Each row of the table below is one of 11 crystals of space group I4/m. The columns give the longitudinal speed of sound and elastic constant C13, which we calculated with PBEsol in the unnamed plane-wave code.

| crystal | longitudinal speed of sound (km/s) | C13 (GPa) |
|---|---|---|
| Sc4AlN5 | 10.0 | 117 |
| HfTi4N4 | 7.8 | 143 |
| Y4HfN5 | 7.2 | 88 |
| Co4W | 5.9 | 222 |
| Sr2CuTeO6 | 5.6 | 95 |
| Y4ScAs5 | 5.3 | 26 |
| Ti5Se4 | 5.3 | 56 |
| CrPt4 | 4.6 | 204 |
| BaPt4Si4 | 4.4 | 86 |
| CdSn4Se5 | 3.7 | 15 |
| In2Te5 | 2.5 | 8 |

The highest elastic constant C13 in the table belonged to Co4W, with 222 GPa, and the lowest to In2Te5, with 8 GPa. The longitudinal speed of sound and the elastic constant C13 tended to move together. Crystals whose longitudinal speed of sound was higher mostly had an elastic constant C13 that was higher. Not all crystals followed this. Compared with CrPt4, Y4HfN5 had a higher longitudinal speed of sound, 7.2 km/s against 4.6 km/s, and still a lower elastic constant C13, 88 GPa against 204 GPa.